Ionisation energy, minimum direct gap and electron affinity for a set of films with (001) faces

All values in the table are calculated. They cover the ionisation energy, minimum direct gap and electron affinity of 16 films with (001) faces and come from PBEsol runs in VASP 6.6.1.

<table>
<tr><th>crystal</th><th>crystal structure</th><th>film</th><th>ionisation energy (eV)</th><th>minimum direct gap (eV)</th><th>electron affinity (eV)</th></tr>
<tr><td>In2O3(001)</td><td>C2/m</td><td>19.8 Å</td><td>6.5</td><td>0.80</td><td>5.804</td></tr>
<tr><td>Hg2P3Cl(001)</td><td>C2/c</td><td>11.2 Å</td><td>5.2</td><td>0.40</td><td>4.812</td></tr>
<tr><td>PbGeO3(001)</td><td>C2/m</td><td>20.1 Å</td><td>5.3</td><td>1.23</td><td>4.124</td></tr>
<tr><td>Sn(001)</td><td>diamond</td><td>8.2 Å, H-capped</td><td>5.0</td><td>0.93</td><td>4.041</td></tr>
<tr><td>MgInBr3(001)</td><td>Pnma</td><td>15.1 Å</td><td>5.5</td><td>2.09</td><td>3.847</td></tr>
<tr><td>KNa2SbS4(001)</td><td>I-42m</td><td>3.9 Å</td><td>6.2</td><td>2.49</td><td>3.825</td></tr>
<tr><td>PbTe(001)</td><td>rock salt</td><td>16.1 Å</td><td>4.6</td><td>0.77</td><td>3.820</td></tr>
<tr><td>Si(001)</td><td>diamond</td><td>8.2 Å, H-capped</td><td>5.1</td><td>1.38</td><td>3.754</td></tr>
<tr><td>ZrSeO(001)</td><td>P2_13</td><td>5.8 Å</td><td>5.3</td><td>1.84</td><td>3.454</td></tr>
<tr><td>AgAsO2(001)</td><td>C2</td><td>12.6 Å</td><td>5.2</td><td>2.32</td><td>2.946</td></tr>
<tr><td>HfTiO4(001)</td><td>P-42_1m</td><td>18.5 Å</td><td>5.1</td><td>2.41</td><td>2.674</td></tr>
<tr><td>ZrO2(001)</td><td>I4_1/amd</td><td>5.3 Å</td><td>5.9</td><td>3.72</td><td>2.386</td></tr>
<tr><td>HfO2(001)</td><td>P4_2/mnm</td><td>8.0 Å</td><td>5.2</td><td>3.28</td><td>1.989</td></tr>
<tr><td>BaLa2ZrO6(001)</td><td>P2_1/c</td><td>6.0 Å</td><td>4.8</td><td>2.87</td><td>1.960</td></tr>
<tr><td>BeO(001)</td><td>P4_2/mnm</td><td>6.7 Å</td><td>6.9</td><td>5.28</td><td>1.647</td></tr>
<tr><td>C(001)</td><td>Ia-3</td><td>8.9 Å, H-capped</td><td>3.4</td><td>2.50</td><td>0.919</td></tr>
</table>

- The minimum direct gap generally runs against the electron affinity: where one is larger, the other is usually smaller.
- Not every pair fits. PbGeO3(001) has an electron affinity of 4.124 eV and PbTe(001) one of 3.820 eV, yet the minimum direct gap of PbGeO3(001) (1.23 eV) is larger than that of PbTe(001) (0.77 eV).
- The tendency also fails for KNa2SbS4(001) and ZrSeO(001), where KNa2SbS4(001) has the larger electron affinity, at 3.825 eV against 3.454 eV, while its minimum direct gap of 2.49 eV is larger than the 1.84 eV of ZrSeO(001).
- The minimum direct gap ranges from 0.40 eV for Hg2P3Cl(001) to 5.28 eV for BeO(001).